Using SevenNet 0.13.0 with SevenNet-0+D3(BJ), I obtained the estimated Vickers hardness and density of 15 crystals that contain nitrogen, listed in the table below.

```
crystal      structure  estimated Vickers hardness (GPa)  density (g/cm³)
Al2In4AsPN4         Cm                                 4              5.4
GaN           wurtzite                                13              6.0
AlGa4N5            R3m                                14              5.5
Sn3N4           P6_3/m                                 4              5.7
AlN           wurtzite                                15              3.3
AlIn2AsN2           Cm                                 4              5.7
AlGa3In2N6        P31m                                12              6.0
Al2GaB3N6           Cm                                17              4.0
InN           wurtzite                                 7              6.8
Si5SnN8          F-43m                                22              4.8
AlGaInN3            Cc                                13              5.7
AlGa3In2N6        P3m1                                11              6.0
Al2Ga3InN6        P31m                                14              5.5
SiGe5N8          F-43m                                21              6.1
AlIn2PN2            Cm                                 4              5.2
```

Replacing one element by the elements below it in the same group lowers the estimated Vickers hardness at every step, as the series AlN 15 GPa, GaN 13 GPa, InN 7 GPa shows. For these crystals, knowing the estimated Vickers hardness says little about the density. Separating the 8 crystals that contain indium from the rest gives mean estimated Vickers hardnesses of 9 GPa and 15 GPa, respectively.